Comparison of density of states near the Fermi level and change in volume per atom across arsenic-doped crystals

The table below lists the density of states near the Fermi level and change in volume per atom of 7 arsenic-doped crystals, all calculated with r2SCAN+rVV10 in the unnamed plane-wave code.

```json
[
  {"crystal": "Sc2BiP", "crystal structure": "P6_3/mmc", "defect": "As-doped, cell of 32 atoms", "DOS within 0.4 eV of the Fermi level (states/eV per atom)": 0.38, "change in volume (%)": -1.4},
  {"crystal": "YSi3", "crystal structure": "I4/mmm", "defect": "As-doped, cell of 32 atoms", "DOS within 0.4 eV of the Fermi level (states/eV per atom)": 0.34, "change in volume (%)": 0.8},
  {"crystal": "MnSi2", "crystal structure": "I4/mcm", "defect": "As-doped, cell of 24 atoms", "DOS within 0.4 eV of the Fermi level (states/eV per atom)": 0.56, "change in volume (%)": 0.9},
  {"crystal": "Ti2Te2C", "crystal structure": "I4/mmm", "defect": "As-doped, cell of 25 atoms", "DOS within 0.4 eV of the Fermi level (states/eV per atom)": 0.56, "change in volume (%)": -1.0},
  {"crystal": "InGe2SbTe5", "crystal structure": "P3m1", "defect": "As-doped, cell of 36 atoms", "DOS within 0.4 eV of the Fermi level (states/eV per atom)": 0.24, "change in volume (%)": -1.2},
  {"crystal": "W2N3", "crystal structure": "P6_3/mmc", "defect": "As-doped, cell of 40 atoms", "DOS within 0.4 eV of the Fermi level (states/eV per atom)": 0.30, "change in volume (%)": 0.2},
  {"crystal": "NbW3Se8", "crystal structure": "P-6m2", "defect": "As-doped, cell of 36 atoms", "DOS within 0.4 eV of the Fermi level (states/eV per atom)": 0.33, "change in volume (%)": -0.4}
]
```

Set against each other, the density of states near the Fermi level and the change in volume per atom of these crystals show no clear connection.